# Calculated density, volume per atom and density of states near the Fermi level of crystals of space group F-43m

The table below holds the density, volume per atom and density of states near the Fermi level for 10 crystals of space group F-43m. All values are computed with PBE in SIESTA.

```
crystal,density (g/cm³),volume per atom (Å³),DOS within 0.2 eV of the Fermi level (states/eV per atom)
LuYMgOs,9.27,21.4,0.61
Mg2GaTl,5.62,23.8,0.39
K2InTl,4.79,34.5,0.26
CaLaMg4,2.72,28.1,0.65
Mg2InTl,5.85,26.1,0.40
AlNiCu2,7.36,12.0,0.41
LuScGaAu,9.72,20.8,0.65
Cu2PdSn,9.45,15.5,0.32
Mg2AlTl,4.97,23.4,0.41
Mg4GaRe,5.20,18.8,1.00
```

On the whole, a higher density goes with a smaller volume per atom in this table. LuScGaAu has a higher density than AlNiCu2 (9.72 g/cm³ against 7.36 g/cm³), yet its volume per atom is larger (20.8 Å³ against 12.0 Å³). LuScGaAu has more volume per atom than AlNiCu2 and is still the denser of the two. This follows from the mean atomic masses, 121.7 u for LuScGaAu and 53.2 u for AlNiCu2: density is mean atomic mass over volume per atom, and the mass difference outweighs the volume difference. LuYMgOs is a further exception when compared with Mg4GaRe. Its density of 9.27 g/cm³ is higher than the 5.20 g/cm³ of Mg4GaRe, and still its volume per atom of 21.4 Å³ is larger than the 18.8 Å³ of Mg4GaRe. LuYMgOs is the denser of the two even though its volume per atom is larger. The reason is that its atoms are heavier on average, 119.6 u against 58.9 u for Mg4GaRe, and density is the mean atomic mass divided by the volume per atom.